Band gaps across crystals that contain aluminium

The numbers in this table are calculated, not measured: band gaps for 10 crystals that contain aluminium, from r2SCAN+rVV10 runs in VASP. Before these calculations, all structures had been relaxed with r2SCAN+D3(BJ). For the mean atomic mass, the formula is all we need, so it isn't a result of the calculations.

```
crystal    structure  band gap (eV)  mean atomic mass (u)
AlB3As2N6       P3m1           0.00                    24
AlB7N8          Fmm2           4.26                    13
AlB6N7          Fmm2           3.67                    14
AlB3PN3         P3m1           0.89                    17
AlB7As8         Fmm2           0.65                    44
AlB7P8          Pmm2           0.00                    22
Al2GeTe4        R-3m           0.00                    91
NbAlAs2I2       P2/m           0.00                    87
Al3Ga5Se8       P3m1           1.33                    66
AlB7P8          Fmm2           0.77                    22
```

There is a general tendency for a higher mean atomic mass to come with a smaller band gap. Al3Ga5Se8 and AlB7P8 (Pmm2) don't fit this. The mean atomic mass of Al3Ga5Se8 is higher (66 u vs. 22 u), but its band gap of 1.33 eV is larger than the 0.00 eV of AlB7P8 (Pmm2). Among the crystals, 4 contain nitrogen. Their mean band gap is 2.21 eV, against 0.46 eV for the remaining ones.